We calculate the electron affinity, minimum direct gap, surface energy and mean nearest-neighbour distance of 6 films that contain indium with PBEsol, using Quantum ESPRESSO, and collect the values in the table below.

| crystal | crystal structure | film | electron affinity (eV) | minimum direct gap (eV) | surface energy (J/m²) | mean nearest-neighbour distance (Å) |
|---|---|---|---|---|---|---|
| ScInN2(11-20) | P3m1 | 5.3 Å | 3.5 | 1.2 | 1.593 | 2.0462 |
| Y2Sc2InN5(010) | Immm | 9.3 Å | 3.0 | 0.7 | 1.080 | 2.2388 |
| ScAlInN3(010) | Imm2 | 4.5 Å | 3.0 | 1.4 | 0.994 | 2.1118 |
| GaIn2P3(11-20) | P3m1 | 6.1 Å | 4.8 | 0.8 | 0.739 | 2.4308 |
| GaIn3P4(11-20) | R3m | 8.2 Å | 4.0 | 1.4 | 0.666 | 2.4529 |
| AlInO3(100) | C2/m | 18.9 Å | 4.1 | 2.6 | 0.495 | 1.8466 |

AlInO3(100) marks the lower end of the surface energy values with 0.495 J/m², and ScInN2(11-20) the upper end with 1.593 J/m². The table shows a tendency for the surface energy to decrease as the minimum direct gap increases. The tendency does not hold between ScInN2(11-20) and Y2Sc2InN5(010): the minimum direct gap is 1.2 eV for ScInN2(11-20) and 0.7 eV for Y2Sc2InN5(010), but the surface energy is 1.593 J/m² for ScInN2(11-20) and 1.080 J/m² for Y2Sc2InN5(010), so ScInN2(11-20) has the higher surface energy.